# Minimum direct gaps of crystals that contain sulfur

For 19 crystals that contain sulfur, the minimum direct gaps were calculated with HSEsol. The calculations were done in VASP. The table shows the results. A relaxation with PBEsol was done first. The calculations here use the resulting structures. The mean atomic mass column was not calculated. It comes from the formula of each crystal.

```
crystal	mean atomic mass (u)	minimum direct gap (eV)
Li6HS2Br (C2)	18.67	4.80
Al2S3 (R-3c)	30.03	3.66
AlPS4 (I-4)	31.03	3.62
K2S (antifluorite)	36.75	3.57
MgZn3S4 (P3m1)	43.59	3.48
KYSO (Pmm2)	44.02	2.55
ZnCu2GeS4 (I-42m)	49.17	1.58
YCuSO (R3m)	50.13	2.16
Sr3SO2 (P-3m1)	54.49	3.72
Zn3SeS2 (P3m1)	56.54	2.67
BaCu2S2 (I4/mmm)	65.71	1.26
CdS (NiAs type)	72.23	1.66
HfTiSe2S2 (C2)	74.74	2.50
Cd3SeS2 (I-4m2)	80.05	1.76
MgSnPb3S5 (I4mm)	92.49	0.71
CdPbSeS (P3m1)	107.66	2.32
HgS (zinc blende)	116.33	0.33
HgS (wurtzite)	116.33	0.40
Pb2TeS (Pm)	143.51	0.78
```

The columns for minimum direct gap and mean atomic mass show a trend. The mean atomic mass mostly decreases as the minimum direct gap increases. Comparing HfTiSe2S2 and ZnCu2GeS4 shows an exception. The minimum direct gap is larger for HfTiSe2S2 (2.50 eV) than for ZnCu2GeS4 (1.58 eV). The mean atomic mass, however, is higher for HfTiSe2S2 (74.74 u) than for ZnCu2GeS4 (49.17 u).

The tendency also fails for CdPbSeS and BaCu2S2. CdPbSeS has a minimum direct gap of 2.32 eV, while BaCu2S2 has 1.26 eV. So CdPbSeS has the larger minimum direct gap. Its mean atomic mass is higher, though, with 107.66 u against 65.71 u for BaCu2S2. The largest minimum direct gap in the table belongs to Li6HS2Br (4.80 eV). The smallest minimum direct gap belongs to HgS (zinc blende) (0.33 eV).